Minimum direct gap, electron affinity and ionisation energy for a set of films that contain phosphorus

Calculations with PBE+D4 in CP2K 2026.2 provided the minimum direct gap, electron affinity and ionisation energy of 8 films that contain phosphorus, which are summarized in the table below. Structural relaxation had been done separately, with PBEsol, prior to the calculations reported here.

<table>
<tr><th>crystal</th><th>crystal structure</th><th>film</th><th>minimum direct gap (eV)</th><th>electron affinity (eV)</th><th>ionisation energy (eV)</th></tr>
<tr><td>Al2InAs2P(010)</td><td>Cm</td><td>8.1 Å</td><td>1.525</td><td>3.987</td><td>5.3</td></tr>
<tr><td>GaP(110)</td><td>zinc blende</td><td>11.5 Å</td><td>1.790</td><td>4.162</td><td>5.3</td></tr>
<tr><td>Al5As3P2(100)</td><td>Imm2</td><td>4.0 Å</td><td>2.127</td><td>3.852</td><td>6.0</td></tr>
<tr><td>AlGaPN(11-20)</td><td>P3m1</td><td>3.5 Å</td><td>2.506</td><td>3.209</td><td>5.7</td></tr>
<tr><td>Ga2AsP(11-20)</td><td>P3m1</td><td>3.9 Å</td><td>1.894</td><td>3.660</td><td>5.6</td></tr>
<tr><td>BP(10-10)</td><td>wurtzite</td><td>8.3 Å</td><td>1.834</td><td>4.471</td><td>5.2</td></tr>
<tr><td>Ga3In3As5P(100)</td><td>–</td><td>12 Å, P at the surface</td><td>0.953</td><td>4.174</td><td>5.1</td></tr>
<tr><td>In3AsP2(100)</td><td>I-4m2</td><td>4.2 Å</td><td>1.672</td><td>3.601</td><td>5.3</td></tr>
</table>

The electron affinity ranges from 3.209 eV for AlGaPN(11-20) to 4.471 eV for BP(10-10). The ionisation energy and the electron affinity tend to move in opposite directions: a higher ionisation energy usually comes with a smaller electron affinity. An exception is found in Al5As3P2(100) and In3AsP2(100). The ionisation energy is 6.0 eV for Al5As3P2(100) and 5.3 eV for In3AsP2(100), so Al5As3P2(100) has the higher ionisation energy, while its electron affinity, 3.852 eV, is larger than that of In3AsP2(100), 3.601 eV.